Crystals of space group Pm and their calculated formation energy, mean nearest-neighbour distance and density

For this part of the work we calculated the formation energy, mean nearest-neighbour distance and density of 10 crystals of space group Pm, using r2SCAN as implemented in VASP 6.6.1, and the results are collected in the table below. The mean atomic mass depends only on the formula, so it is not an outcome of the calculations.

```
crystal       formation energy (eV/atom)  mean nearest-neighbour distance (Å)  density (g/cm³)  mean atomic mass (u)
PdPt3Si3Ge                       -0.6137                               2.4331             11.5                 106.1
Pd4Ge2SnPb                       -0.4018                               2.5885             10.2                 112.1
In3Tl5C6                          1.2710                               2.2789              9.2                 102.7
ZrTa2NiSi4                       -0.4461                               2.4132              8.3                  78.0
MgCdPb2O4                        -1.5673                               2.0826              7.0                  76.9
Cd3Hg3Te4S2                      -0.3724                               2.6978              6.5                 126.1
Al2GaInN4                        -0.9703                               1.9236              5.1                  36.8
AlIn3SbAsP2                      -0.3369                               2.5394              4.8                  78.8
SiGe2                             0.0157                               2.3998              4.4                  57.8
Al2Ga3In2BP8                     -0.4086                               2.2954              3.8                  47.0
```

On the whole, crystals with a higher mean atomic mass also tend to have a larger mean nearest-neighbour distance, although the trend is not without exceptions. This tendency does not hold everywhere. In3Tl5C6 has a higher mean atomic mass than ZrTa2NiSi4 (102.7 u against 78.0 u), yet its mean nearest-neighbour distance of 2.2789 Å is smaller than the 2.4132 Å of ZrTa2NiSi4. The largest mean nearest-neighbour distance in the table belongs to Cd3Hg3Te4S2 (2.6978 Å), and the smallest to Al2GaInN4 (1.9236 Å).